# Computed density and mean nearest-neighbour distance of selected crystals that contain tantalum

Calculations with WC in SIESTA 5.4.2 supplied the density and mean nearest-neighbour distance shown below for 16 crystals that contain tantalum.

| crystal | density (g/cm³) | mean nearest-neighbour distance (Å) |
|---|---|---|
| Ta3Al5W2 (P4/mmm) | 10.86 | 2.77 |
| TaAs (rock salt) | 11.91 | 2.61 |
| ZrTaPb2O6 (P4/mmm) | 9.41 | 2.19 |
| Ti2TaNbSi8 (Pm) | 5.70 | 2.51 |
| Ta2O5 (I4/mmm) | 5.58 | 1.91 |
| TaMo4 (Fmmm) | 11.81 | 2.71 |
| Li2TaSe2 (P-4m2) | 5.81 | 2.58 |
| HfTa2 (cubic Laves) | 15.37 | 2.90 |
| Ta2Cd2O7 (Fd-3m) | 8.30 | 2.04 |
| TaNbP2 (Imm2) | 8.92 | 2.52 |
| Ta3NbGe2Se2 (C2) | 11.12 | 2.61 |
| TaNbSb2 (Cm) | 10.19 | 2.79 |
| Ta3VSe10 (Amm2) | 5.14 | 2.36 |
| TaCu3S4 (P-43m) | 5.08 | 2.33 |
| TaAl (CsCl type) | 10.55 | 2.77 |
| Zr3Ta5Si8 (Pm) | 9.16 | 2.53 |

At one end of the range stands HfTa2, with a mean nearest-neighbour distance of 2.90 Å. At the other stands Ta2O5, with 1.91 Å. A larger mean nearest-neighbour distance generally goes with a higher density in this table, with some exceptions. One exception is TaNbSb2: its mean nearest-neighbour distance of 2.79 Å is larger than the 2.61 Å of TaAs, but its density, 10.19 g/cm³, is lower than that of TaAs, 11.91 g/cm³. Close agreement in mean nearest-neighbour distance between Li2TaSe2 and Ta3NbGe2Se2 (2.58 Å against 2.61 Å) is not matched in density, where the values are 5.81 g/cm³ and 11.12 g/cm³. It should be borne in mind that calculations of this sort cannot establish whether all of these crystals can be made. Some exist only on paper.